Below are 7 crystals of space group R3. Their lattice parameter a, density and minimum direct gap were calculated with vdW-DF-cx. The program was SIESTA 5.4.2. Note the difference between the columns. The mean atomic mass follows from the formula, not from the calculations.

```
crystal      a (Å)  density (g/cm³)  mean atomic mass (u)  minimum direct gap (eV)
Sc2Br3F3    6.1414            3.627                    48                      3.2
NaLiTaNbO6  5.3671            5.798                    40                      3.1
Li2TaSbO6   5.1954            6.397                    41                      3.0
Al6AsP5     6.7797            2.537                    33                      2.3
Ga6AsP5     6.7627            4.215                    54                      1.2
Ag3SI       6.9082            6.973                    97                      1.1
In6AsP5     7.2985            4.772                    77                      0.4
```

- The lattice parameter a ranges from 5.1954 Å for Li2TaSbO6 to 7.2985 Å for In6AsP5.
- Compare the lattice parameter a with the minimum direct gap. Where the lattice parameter a is larger, the minimum direct gap tends to be smaller.
- The tendency does not hold for Sc2Br3F3 and Li2TaSbO6. The lattice parameter a of Sc2Br3F3 is 6.1414 Å, that of Li2TaSbO6 is 5.1954 Å. The minimum direct gap of Sc2Br3F3 is 3.2 eV, that of Li2TaSbO6 is 3.0 eV, so it is larger for Sc2Br3F3.